## Effective electron mass and band gap, crystals that contain selenium

Effective electron mass and band gap of 13 crystals that contain selenium, from r2SCAN+D4 calculations in VASP.

```
crystal         structure  electron mass (mₑ)  band gap (eV)
Sb2Te2Se              R3m                 0.1          0.477
In2Se2S              P3m1                 0.3          0.517
Sb2TeSe2              R3m                 1.0          0.574
Zn3CdTe2Se2            Pm                 0.1          1.126
BiSeCl               Pnma                 0.4          1.974
AlSe                 C2/m                 0.4          1.560
Sb2TeSeS              R3m                 0.6          0.837
Rb2Se        antifluorite                 0.3          2.215
Ga2SeS                R3m                 0.4          1.705
Li2Se        antifluorite                 0.4          3.448
Al4TeSeS2            P3m1                 0.5          0.783
K2Se         antifluorite                 0.3          2.564
MgZn3Se4             P3m1                 0.1          2.096
```

Li2Se tops the table in band gap with 3.448 eV, and Sb2Te2Se comes last with 0.477 eV. In this table, band gap does not follow effective electron mass in any clear way. For the 5 crystals that contain tellurium, the mean band gap is 0.759 eV, compared with 2.010 eV for the rest.